## Ionisation energy and electron affinity of films with (11-20) faces

What follows is a table of 11 films with (11-20) faces. The ionisation energy and electron affinity given for each were calculated in the unnamed plane-wave code with r2SCAN. The geometry of each crystal comes from an earlier relaxation with PBEsol, which is a different method from the one used here.

```
crystal           crystal structure             film  ionisation energy (eV)  electron affinity (eV)
ScZn2Te3H(11-20)              P-6m2            3.9 Å                   5.847                    4.74
AlInAs2(11-20)                  R3m            4.2 Å                   5.615                    3.59
Al4SbP3(11-20)                  R3m            8.0 Å                   5.398                    4.30
GaAl3As4(11-20)               P-3m1            5.6 Å                   5.284                    5.23
LaCoO3(11-20)                  R-3c           10.8 Å                   5.243                    4.93
Ga2AsN(11-20)                   R3m            5.4 Å                   5.135                    4.51
GaInSb2(11-20)                 P3m1            8.9 Å                   4.956                    3.81
SiGe2C(11-20)                  P3m1            5.3 Å                   4.917                    4.84
GeSn(11-20)                    P3m1  6.5 Å, H-capped                   4.787                    3.68
Pb3TeSeS(11-20)                P3m1            6.5 Å                   4.620                    3.94
ScP(11-20)                 P6_3/mmc            7.4 Å                   4.228                    4.18
```

Of all the crystals in the table, GaAl3As4(11-20) has the largest electron affinity, 5.23 eV, and AlInAs2(11-20) the smallest, 3.59 eV. Between the ionisation energy and the electron affinity no clear relation can be seen in this table.